# Computed change in volume per atom and substitution energy for a set of point defects in crystals that contain carbon

The table below lists the change in volume per atom and substitution energy of 11 point defects in crystals that contain carbon. All values were calculated with PET-OMAD-S using UPET 0.3.1.

| crystal | crystal structure | defect | change in volume (%) | substitution energy (eV) |
|---|---|---|---|---|
| SnGeSiC | R3m | P-doped, cell of 28 atoms | 3.7 | -1.21 |
| Nb2AlC | P6_3/mmc | Pb-doped, cell of 32 atoms | 1.6 | 1.03 |
| TaVC | P-3m1 | Mo-doped, cell of 24 atoms | 0.8 | 0.31 |
| Si9C | I-4m2 | P-doped, cell of 50 atoms | 0.2 | 0.06 |
| TaC | I4/mmm | B-doped, −1.6% biaxial strain in the (001) plane, cell of 32 atoms | 0.2 | 0.18 |
| Nb4Al2CN | P-3m1 | Ti-doped, cell of 32 atoms | -0.4 | -0.56 |
| HfTaC2 | R-3m | W-doped, cell of 28 atoms | -0.5 | 1.64 |
| Zr3NbC2N2 | R-3m | W-doped, cell of 32 atoms | -0.6 | 1.39 |
| ZrAlWC | P-6m2 | Ta-doped, cell of 32 atoms | -1.0 | 0.30 |
| TaNbC2 | P-6m2 | V-doped, cell of 36 atoms | -1.0 | 0.27 |
| Al3InC3 | P-6m2 | N-doped, cell of 28 atoms | -1.1 | -3.00 |

In this table the change in volume per atom and the substitution energy show no clear relation to each other.

These energies describe neutral defects, where any added or removed atoms are exchanged with the pure elements.